Calculated values of mean nearest-neighbour distance and density of states near the Fermi level across crystals that contain tin

Using VASP at the r2SCAN level, we calculated the mean nearest-neighbour distance and density of states near the Fermi level of 8 crystals that contain tin. The results are tabulated below. The mean atomic mass column is taken from the formula rather than from the calculations.

| crystal | mean nearest-neighbour distance (Å) | mean atomic mass (u) | DOS within 0.2 eV of the Fermi level (states/eV per atom) |
|---|---|---|---|
| CuSnO2 (I4mm) | 2.04 | 53.56 | 0.5 |
| AlSn (P3m1) | 2.90 | 72.85 | 0.5 |
| Hf5Ge2SnC2 (R3m) | 2.37 | 118.04 | 0.4 |
| Ni3Sn2Bi2 (Cm) | 2.64 | 118.78 | 0.4 |
| PtSnPbC (P3m1) | 2.36 | 133.25 | 0.4 |
| SiSn2C5 (P3m1) | 1.78 | 40.70 | 0.2 |
| Sr2NbSnO6 (I4/m) | 2.14 | 48.29 | 0.2 |
| SiSn2C5 (R3m) | 1.78 | 40.70 | 0.1 |

The mean nearest-neighbour distance and the mean atomic mass broadly move together: crystals with a larger mean nearest-neighbour distance mostly show a higher mean atomic mass. AlSn and PtSnPbC go against this tendency. AlSn has the larger mean nearest-neighbour distance (2.90 Å against 2.36 Å), yet its mean atomic mass is lower (72.85 u against 133.25 u).